The density, mean nearest-neighbour distance and transverse speed of sound shown here were obtained from r2SCAN+rVV10 calculations in VASP for 7 crystals of space group I4/mmm. No calculation was needed for the mean atomic mass, as it was obtained from the formula of each crystal.

```
crystal,density (g/cm³),mean nearest-neighbour distance (Å),mean atomic mass (u),transverse speed of sound (km/s)
Ba2ScGaO4F2,6.030,2.1711,49,3.7
CrSi2,5.173,2.4444,36,6.1
Al2Ru,6.281,2.5824,52,4.7
TaSi2,9.070,2.6706,79,4.1
Hf2Pd,13.494,2.8608,154,2.1
Zr2Pd,8.058,2.8924,96,2.6
PdBi2,11.745,2.9649,175,1.2
```

Crystals with a higher transverse speed of sound tended to have a lower mean atomic mass. Al2Ru and Ba2ScGaO4F2 went against this. With 4.7 km/s, Al2Ru had a higher transverse speed of sound than Ba2ScGaO4F2, which had 3.7 km/s. Even so, the mean atomic mass of Al2Ru, 52 u, was higher than that of Ba2ScGaO4F2, 49 u. For the 3 crystals that contain palladium, the mean transverse speed of sound came to 2.0 km/s, compared with 4.7 km/s for all the others.